A table of formation energy and longitudinal speed of sound for crystals that contain nitrogen

Collected here are the formation energy and longitudinal speed of sound of 9 crystals that contain nitrogen, as obtained from PET-OMAD-S calculations in UPET. Unlike the other columns, the mean atomic mass is not calculated but follows directly from the formula.

| crystal | formation energy (eV/atom) | longitudinal speed of sound (km/s) | mean atomic mass (u) |
|---|---|---|---|
| In4P3N (P-43m) | -0.07 | 4.89 | 70.78 |
| AlIn2AsN2 (I-4m2) | -0.29 | 5.02 | 59.93 |
| Ga3AlN4 (P3m1) | -0.83 | 7.75 | 36.52 |
| ScInN2 (C2/m) | -0.92 | 7.07 | 46.95 |
| ScGaN2 (R-3m) | -1.11 | 7.78 | 35.67 |
| ScAl6GaN8 (P1) | -1.38 | 9.27 | 24.29 |
| Sc6AlInN8 (P2) | -1.66 | 8.85 | 32.72 |
| Y2Sc2AlN5 (C2/m) | -1.71 | 8.17 | 36.47 |
| Zr3Hf5N8 (Cm) | -1.96 | 6.27 | 79.89 |

Where the mean atomic mass is higher, the longitudinal speed of sound is mostly lower. Against this trend, Y2Sc2AlN5 has a higher mean atomic mass than ScGaN2 (36.47 u and 35.67 u), but a longitudinal speed of sound that is higher, 8.17 km/s as opposed to 7.78 km/s. A mean longitudinal speed of sound of 8.23 km/s is found for the 5 crystals that contain scandium, compared with 5.98 km/s for the others. The longitudinal speed of sound spans from 4.89 km/s for In4P3N up to 9.27 km/s for ScAl6GaN8.